Computed bulk modulus, density and transverse speed of sound for crystals that contain potassium

Below are 10 crystals that contain potassium. Their bulk modulus, density and transverse speed of sound were calculated with PBEsol. The program was VASP 6.6.1.

```
crystal	structure	bulk modulus (GPa)	density (g/cm³)	transverse speed of sound (km/s)
KNbO3	cubic perovskite	190.80	4.72	5.051
KLiS	P6_3/mmc	29.36	1.95	3.288
KNa2AsO4	I-42m	43.94	3.08	2.596
K4Li4Te3S	I4mm	20.75	3.04	2.077
CsKCd2Cl6	Fm-3m	35.83	3.63	2.049
K4Na4AsPCl2	Pm	14.52	2.04	1.850
K4AgAuP2	C2/m	25.55	3.99	1.777
K3NaBr4	Pm-3m	16.58	2.87	1.740
K2WCl6	Fm-3m	17.29	3.47	1.561
Cs3KBr4	Pm-3m	12.94	3.54	1.301
```

The bulk modulus and the transverse speed of sound tend to rise together. There may be exceptions. Compare K2WCl6 with K4Na4AsPCl2. K2WCl6 has a bulk modulus of 17.29 GPa, K4Na4AsPCl2 one of 14.52 GPa. Still, K2WCl6 has a lower transverse speed of sound, with 1.561 km/s against 1.850 km/s.